## Calculated density, mean nearest-neighbour distance and Debye temperature of crystals that contain oxygen

The following table gives the density, mean nearest-neighbour distance and Debye temperature of 7 crystals that contain oxygen, as calculated with PBE in Quantum ESPRESSO 7.5.

| crystal | density (g/cm³) | mean nearest-neighbour distance (Å) | elastic Debye temperature (K) |
|---|---|---|---|
| SiCO4 (C222_1) | 2.728 | 1.433 | 720 |
| TiO2 (rutile) | 4.144 | 1.959 | 773 |
| LiNbO3 (R3c) | 4.507 | 1.925 | 529 |
| BaSrZrTiO6 (F-43m) | 5.599 | 2.177 | 558 |
| SrZrTiPbO6 (Pmm2) | 6.337 | 2.063 | 370 |
| CaTaO3 (cubic perovskite) | 6.860 | 2.178 | 415 |
| SrHfO3 (cubic perovskite) | 7.295 | 2.247 | 498 |

Of the crystals in the table, TiO2 had the highest Debye temperature, at 773 K, and SrZrTiPbO6 the lowest, at 370 K. Crystals with a higher Debye temperature generally had a lower density. A comparison of SrHfO3 and SrZrTiPbO6 gave a contrary result: SrHfO3 had a higher Debye temperature (498 K, against 370 K for SrZrTiPbO6), but its density was higher (7.295 g/cm³, against 6.337 g/cm³).